## Computed values for crystals of space group P1 that contain chlorine: mean nearest-neighbour distance, lattice parameter c and lattice parameter b

What follows is a table of 10 crystals of space group P1 that contain chlorine. The mean nearest-neighbour distance, lattice parameter c and lattice parameter b given for each were calculated in UPET with PET-MAD-S 1.6+D3(BJ).

```
crystal     mean nearest-neighbour distance (Å)  c (Å)   b (Å)
Nb2Br3Cl5                                  2.44  7.222  6.8896
HfTiBrCl7                                  2.33  7.240  6.3282
Ti2Br3Cl5                                  2.30  7.415  6.2884
YTaBr2Cl6                                  2.42  7.504  6.3340
Zr2Br3Cl5                                  2.44  7.555  6.4853
ZrHfBr3Cl5                                 2.43  7.558  6.4818
HfTiBr5Cl3                                 2.41  7.636  6.3745
Zr2Br5Cl3                                  2.49  7.682  6.5093
Zr2Br7Cl                                   2.53  7.747  6.6182
ZrHfBr7Cl                                  2.52  7.754  6.6318
```

Crystals with a larger lattice parameter b tend to have a larger mean nearest-neighbour distance as well, though the rule is not without exceptions. One departure from the rule is found in Nb2Br3Cl5, whose lattice parameter b of 6.8896 Å is larger than the 6.6182 Å of Zr2Br7Cl, while its mean nearest-neighbour distance of 2.44 Å is smaller than the 2.53 Å of Zr2Br7Cl. The largest mean nearest-neighbour distance in the table belongs to Zr2Br7Cl (2.53 Å), the smallest to Ti2Br3Cl5 (2.30 Å).